## Crystals of space group Pnnm that contain antimony, calculated lattice parameter a, lattice parameter b and density

For 6 crystals of space group Pnnm that contain antimony, we calculated the lattice parameter a, lattice parameter b and density with PET-OMat-S, using UPET 0.3.1. The results are collected in the table below. The column with the mean atomic mass needs no calculation, since the formula fixes it.

\begin{tabular}{lrrrr}
\hline
crystal & a (Å) & b (Å) & mean atomic mass (u) & density (g/cm³) \\
\hline
WSb2 & 6.4720 & 7.04 & 142 & 10.030 \\
OsSb2 & 6.0075 & 6.73 & 145 & 10.854 \\
RuSb2 & 6.0185 & 6.71 & 115 & 8.743 \\
FeSb2 & 5.7939 & 6.46 & 100 & 8.107 \\
CoSb2 & 5.6627 & 6.42 & 101 & 8.181 \\
NiSb2 & 5.2505 & 6.40 & 101 & 7.787 \\
\hline
\end{tabular}

The lattice parameter a and the lattice parameter b broadly follow each other in this table: where one is larger, the other is mostly larger. An example that does not fit is RuSb2, whose lattice parameter a (6.0185 Å) is larger than that of OsSb2 (6.0075 Å), although its lattice parameter b (6.71 Å) is smaller than that of OsSb2 (6.73 Å). At the top of the range in lattice parameter a sits WSb2 with 6.4720 Å, and at the bottom NiSb2 with 5.2505 Å.